Here we compare 7 crystals of space group P4/nmm that contain cobalt by their density of states near the Fermi level and volume per atom. Every value comes from a PBEsol calculation in Quantum ESPRESSO.

```
crystal  DOS within 0.2 eV of the Fermi level (states/eV per atom)  volume per atom (Å³)
Co2Ni                                                          1.1                  10.4
CoCu                                                           0.9                  10.8
TiCo                                                           1.2                  13.1
LiCoAs                                                         0.7                  13.8
CdCoAs                                                         0.6                  16.1
LaCoAsO                                                        0.3                  16.7
BaCoS2                                                         0.7                  20.2
```

The highest density of states near the Fermi level belongs to TiCo (1.2 states/eV per atom) and the lowest to LaCoAsO (0.3 states/eV per atom). Sort the crystals by density of states near the Fermi level, and their volumes per atom mostly run the other way. The trend does not hold for BaCoS2 and CdCoAs. The density of states near the Fermi level of BaCoS2 (0.7 states/eV per atom) exceeds that of CdCoAs (0.6 states/eV per atom), while the volume per atom of BaCoS2 (20.2 Å³) is larger than the 16.1 Å³ of CdCoAs. The mean density of states near the Fermi level reaches 0.5 states/eV per atom in the 3 crystals that contain arsenic and 1.0 states/eV per atom in the remaining crystals.